Distance to the site's neighbours and change in volume per atom in a set of point defects in crystals that contain carbon

The table below lists the distance to the site's neighbours and change in volume per atom of 11 point defects in crystals that contain carbon, all calculated with MACE-MPA-0 in MACE.

```
crystal  crystal structure                      defect  mean distance to neighbours (Å)  change in volume (%)
TiNbAlC              P-3m1                     12.5% V                            2.063                  -1.4
HfSi4C5                I-4   B-doped, cell of 40 atoms                            2.027                   0.5
Ge3C                 P-4m2                    16.7% Ga                            2.111                   1.0
ZrTiCN                 R3m                     12.5% B                            2.240                   0.8
Ti8C5                 R-3m  Mn-doped, cell of 26 atoms                            2.023                  -0.9
Hf3CN2                P2/m   H-doped, cell of 24 atoms                            2.328                   0.2
Ti3WC4                R-3m                       25% B                            2.265                   3.2
MoSiC2               P-4m2                      25% Cr                            1.967                  -1.6
TiMoC                I-4m2                       10% N                            2.078                  -0.6
TaNbC2                 P-6                    16.7% Pb                            2.685                   3.0
CuCSN                  R3m                    6.25% Cd                            2.136                   1.9
```

The largest change in volume per atom in the table belongs to Ti3WC4 with 25% B, at 3.2 %, and the smallest to MoSiC2 with 25% Cr, at -1.6 %. The distance to the site's neighbours and the change in volume per atom tend to move together. A larger distance to the site's neighbours usually comes with a larger change in volume per atom, but not in every case. H-doped Hf3CN2 does not fit this tendency: its distance to the site's neighbours is larger than that of Ge3C with 16.7% Ga (2.328 Å against 2.111 Å), yet its change in volume per atom is smaller (0.2 % against 1.0 %). With distances to the site's neighbours of 2.240 Å and 2.265 Å, ZrTiCN with 12.5% B and Ti3WC4 with 25% B are nearly level, whereas their changes in volume per atom of 0.8 % and 3.2 % are not.